**Density of states near the Fermi level, surface energy and work function for a set of films with (001) faces**

We calculated the density of states near the Fermi level, surface energy and work function of 12 films with (001) faces with r2SCAN. The calculations used the unnamed code. The table gives the results.

\begin{tabular}{lrrrrr}
\hline
crystal & crystal structure & film & DOS within 0.2 eV of the Fermi level (states/eV per atom) & surface energy (J/m²) & work function (eV) \\
\hline
NbPS(001) & Immm & 18.0 Å & 0.362 & 1.34 & 5.3 \\
HfCo4Ge6(001) & I-42m & 8.5 Å & 0.499 & 1.33 & 5.1 \\
CuAsS(001) & Pnma & 8.0 Å & 0.544 & 1.07 & 5.0 \\
CoNiSi2(001) & P2\_1 & 17.9 Å & 0.440 & 1.36 & 4.8 \\
InAu3Sb2(001) & I4/mmm & 8.6 Å & 0.370 & 0.25 & 4.6 \\
NiPdGe(001) & P4/nmm & 12.4 Å & 0.198 & 1.18 & 4.4 \\
TiAl4Mo(001) & C2/m & 18.1 Å & 0.433 & 1.79 & 4.2 \\
InAuSn(001) & C2/m & 11.6 Å & 0.379 & 0.42 & 4.2 \\
TiSi2(001) & Fddd & 12.7 Å & 0.530 & 2.02 & 3.6 \\
ThRu2B2(001) & Fddd & 5.0 Å & 0.280 & 2.22 & 3.1 \\
LaNiBN(001) & P4/nmm & 14.7 Å & 0.522 & 0.95 & 2.2 \\
Sr2FeO3(001) & Immm & 12.4 Å & 0.117 & 0.72 & 1.4 \\
\hline
\end{tabular}

Here, knowing the density of states near the Fermi level says little about the work function.